Listed are 16 crystals that contain oxygen with their band gaps, as calculated with rSCAN in VASP. The crystal structures were relaxed beforehand with PBEsol. The mean atomic mass is not a calculated result but follows from the chemical formula.

| crystal | structure | mean atomic mass (u) | band gap (eV) |
|---|---|---|---|
| CdSnO3 | R-3 | 55.8 | 1.78 |
| Hf2TaGeO8 | Pmm2 | 61.5 | 0.00 |
| Mn2SiO4 | spinel | 28.9 | 0.48 |
| ZnCO3 | R-3c | 25.1 | 4.32 |
| Nb2SnO6 | P-3m1 | 44.5 | 1.15 |
| Sc2AlGaO6 | P-6m2 | 28.3 | 3.85 |
| V2Cd2O7 | C2/m | 39.9 | 2.73 |
| SrPbSb4O12 | P-31m | 54.1 | 2.89 |
| ZrNbO4 | P2_1/m | 41.4 | 0.00 |
| ScTiAl2O6 | P-3m1 | 24.3 | 0.00 |
| Cr2NiO4 | spinel | 32.4 | 0.00 |
| BaRuO3 | cubic perovskite | 57.3 | 0.00 |
| MnNiAs2O6 | R3m | 35.9 | 0.87 |
| SrHf2PbO6 | Fm-3m | 74.8 | 3.64 |
| SrO | rock salt | 51.8 | 3.72 |
| WMoO6 | P4cc | 47.0 | 1.14 |

The mean band gap is 3.42 eV for the 3 crystals that contain strontium and 1.26 eV for the remainder. Here band gap gives no clear indication of mean atomic mass.